The table below lists the bulk modulus, Young's modulus and transverse speed of sound of 9 crystals that contain germanium, all calculated with MACE-MPA-0 in MACE.

```
crystal       structure  bulk modulus (GPa)  Young's modulus (GPa)  transverse speed of sound (km/s)
Si11Ge             Pmm2                  85                    121                              4.34
Si2Ge2SN4O           Cm                 122                    187                              4.49
Zn4Si3GeN8           P1                 185                    266                              4.57
ZrHfGe2O8          C222                 167                    157                              3.15
Pd2SiGe          Pmc2_1                 123                    132                              2.44
Si2Ge3Sn           Imm2                  64                     79                              2.59
NiPdIr2Si3Ge         Pm                 173                    191                              2.67
In2SiGeO7            Cm                 129                    137                              3.17
Si3Ge9Sn4            Cm                  59                     71                              2.34
```

The bulk modulus and the Young's modulus tend to move together. A higher bulk modulus usually comes with a higher Young's modulus, but not in every case. One exception is In2SiGeO7 compared with Si2Ge2SN4O. Although the bulk modulus of In2SiGeO7 is higher, at 129 GPa against 122 GPa, its Young's modulus of 137 GPa is lower than the 187 GPa of Si2Ge2SN4O. No crystal in the table exceeds Zn4Si3GeN8 in Young's modulus, which reaches 266 GPa there, and none falls below Si3Ge9Sn4, at 71 GPa.